# Elastic constant C12, lattice parameter c and volume per atom of crystals of the CdI2 type

Here we report the elastic constant C12, lattice parameter c and volume per atom for 9 crystals of the CdI2 type, all calculated with optB88-vdW using CP2K 2026.2.

```
crystal,C12 (GPa),c (Å),volume per atom (Å³)
LiAu2,113,6.906,16.49
HfTe2,17,6.858,31.75
ZrSe2,24,6.247,26.14
SiSe2,35,6.192,22.41
TiSe2,26,6.129,22.45
SnSe2,26,6.114,27.35
SiS2,44,5.806,18.41
SnS2,32,5.777,23.50
PtS2,60,5.037,18.80
```

At 31.75 Å³, the volume per atom of HfTe2 is the largest in the table. LiAu2 sits at the other end with 16.49 Å³. The data show a tendency for the elastic constant C12 to fall as the volume per atom rises, so crystals with a larger volume per atom mostly show a lower elastic constant C12. SnSe2 breaks the pattern relative to ZrSe2. Its volume per atom is larger (27.35 Å³ against 26.14 Å³), while its elastic constant C12 is higher (26 GPa against 24 GPa).